Point defects in crystals that contain cobalt, change in volume per atom, density of states near the Fermi level and distance to the site's neighbours from calculation

We report calculated change in volume per atom, density of states near the Fermi level and distance to the site's neighbours for 16 point defects in crystals that contain cobalt. Calculations used LDA in the unnamed plane-wave code.

| crystal | crystal structure | defect | change in volume (%) | DOS within 0.4 eV of the Fermi level (states/eV per atom) | mean distance to neighbours (Å) |
|---|---|---|---|---|---|
| GdCo3B2 | P6/mmm | 8.33% C | -0.4 | 0.52 | 1.98 |
| MnGaCo2 | Heusler | Pb-doped, cell of 32 atoms | 2.7 | 0.68 | 2.53 |
| CoSi2 | fluorite | As-doped, cell of 24 atoms | 0.9 | 0.30 | 2.30 |
| TiCoNiSi6 | I4mm | Ag-doped, cell of 36 atoms | 2.1 | 0.30 | 2.48 |
| Y2Ga8Co | P4/mmm | 12.5% In | 3.6 | 0.34 | 2.98 |
| Co4NiSi10 | R-3m | 10% Sn | 5.6 | 0.31 | 2.71 |
| CoPdIr2Si8 | Cmmm | Cu-doped, cell of 24 atoms | -1.0 | 0.23 | 2.42 |
| FeCoNi2B4 | Pm | Mn-doped, cell of 32 atoms | 0.2 | 0.41 | 2.07 |
| Co3Pd | Pmm2 | 8.33% Cu | 0.6 | 0.97 | 2.53 |
| Co3Ni2Si10 | C2/m | Cu-doped, cell of 30 atoms | 0.8 | 0.19 | 2.35 |
| Al8Co3Ni4Rh | P4/mmm | 12.5% Cd | 2.9 | 0.50 | 2.79 |
| Sc4Co7Ge6 | Im-3m | 16.7% Si | -0.8 | 0.59 | 2.33 |
| CoO | R-3m | Cu-doped, cell of 28 atoms | 0.9 | 0.88 | 2.11 |
| CoNi3Si8 | P4/mmm | Fe-doped, cell of 48 atoms | -0.5 | 0.17 | 2.27 |
| CoNiPd2Ge4 | Pm | 25% Ga | -0.5 | 0.37 | 2.55 |
| Fe3CoB2 | Fmm2 | 8.33% Mn, +1.6% biaxial strain in the (010) plane | 0.2 | 0.92 | 2.44 |

The density of states near the Fermi level ranges from 0.17 states/eV per atom for Fe-doped CoNi3Si8 to 0.97 states/eV per atom for Co3Pd with 8.33% Cu. Within this table, density of states near the Fermi level does not follow change in volume per atom in any evident way. The 6 crystals that contain silicon have a mean density of states near the Fermi level of 0.25 states/eV per atom, against 0.62 states/eV per atom for the remainder.